### Results for lithium vacancies: maximum shift of a host atom, outward shift of the neighbours and density of states near the Fermi level

The table below holds the maximum shift of a host atom, outward shift of the neighbours and density of states near the Fermi level of 8 lithium vacancies. All values were calculated with r2SCAN in the unnamed plane-wave code.

```
crystal   crystal structure                                                                  defect  max. shift of a host atom (Å)  mean outward shift of neighbours (Å)  DOS within 0.4 eV of the Fermi level (states/eV per atom)
Li7Pb2                 Cmmm                              Li vacancy (site 1 of 6), cell of 35 atoms                           0.34                                -0.203                                                        0.2
Li2In2Ag                R3m                              Li vacancy (8-fold site), cell of 34 atoms                           0.33                                -0.230                                                        0.2
Li7Sn2                 Cmmm                              Li vacancy (site 1 of 6), cell of 35 atoms                           0.33                                -0.196                                                        0.2
Li                      bcc                                            Li vacancy, cell of 53 atoms                           0.21                                -0.212                                                        0.4
LiTiO2                 R-3m                                            Li vacancy, cell of 27 atoms                           0.10                                 0.101                                                        0.4
Li7Mg                 P-6m2                              Li vacancy (site 3 of 3), cell of 47 atoms                           0.10                                -0.036                                                        0.4
LiFeP                P4/nmm                                            Li vacancy, cell of 23 atoms                           0.07                                -0.004                                                        0.7
LiHg3              P6_3/mmc  Li vacancy, +1.2% biaxial strain in the (0001) plane, cell of 23 atoms                           0.05                                -0.034                                                        0.3
```

On the whole, the maximum shift of a host atom falls as the outward shift of the neighbours rises, though not in every case. A counterexample is the Li vacancy in LiTiO2, whose outward shift of the neighbours of 0.101 Å is larger than the -0.034 Å of the Li vacancy in LiHg3, while its maximum shift of a host atom, 0.10 Å, is larger than the 0.05 Å found for the Li vacancy in LiHg3.